**Formation energy and density of states near the Fermi level in crystals of space group P4/mmm that contain ruthenium**

For 18 crystals of space group P4/mmm that contain ruthenium, the formation energy and density of states near the Fermi level were calculated with PBEsol using VASP 6.6.1, and the results are collected in the following table. While the other quantities were calculated, the mean atomic mass is obtained simply from the formula.

| crystal | mean atomic mass (u) | formation energy (eV/atom) | DOS within 0.2 eV of the Fermi level (states/eV per atom) |
|---|---|---|---|
| MnCo2Ni2Ru5 | 80 | 0.2725 | 1.434 |
| Hf2VRu | 127 | -0.2958 | 1.281 |
| CuRu3 | 92 | 0.2405 | 1.229 |
| Fe2NiRu | 68 | 0.1571 | 1.219 |
| TiAgRu2 | 89 | 0.0410 | 1.157 |
| HfNbRu2Mo4 | 107 | 0.0721 | 1.056 |
| Fe6RuGe | 64 | -0.0025 | 1.018 |
| Ru2WMo | 120 | 0.0628 | 1.014 |
| Ti2RhRu | 75 | -0.7389 | 0.769 |
| CoRuSn4 | 106 | -0.1046 | 0.725 |
| NaLaRu2O6 | 46 | -1.7879 | 0.679 |
| Co3Ru2Si5 | 52 | -0.5881 | 0.499 |
| NbAl2Ru3 | 75 | -0.5944 | 0.404 |
| Al5Co4Ru | 47 | -0.6241 | 0.392 |
| Ga2Ru | 80 | -0.3057 | 0.358 |
| TaRuPb2O6 | 79 | -1.7030 | 0.312 |
| CsGaRu2O6 | 50 | -1.2010 | 0.296 |
| Al4NiPtRu2 | 70 | -0.7992 | 0.281 |

The density of states near the Fermi level ranges from 0.281 states/eV per atom for Al4NiPtRu2 to 1.434 states/eV per atom for MnCo2Ni2Ru5. The density of states near the Fermi level and the formation energy tend to rise together: most crystals with a higher density of states near the Fermi level also have a higher formation energy. Not every pair follows this rule. With 1.281 states/eV per atom against 1.056 states/eV per atom, Hf2VRu has a higher density of states near the Fermi level than HfNbRu2Mo4, but its formation energy is lower: -0.2958 eV/atom compared with 0.0721 eV/atom. Averaged over the 3 crystals that contain aluminium, the density of states near the Fermi level is 0.359 states/eV per atom. For the remaining crystals the mean is 0.870 states/eV per atom.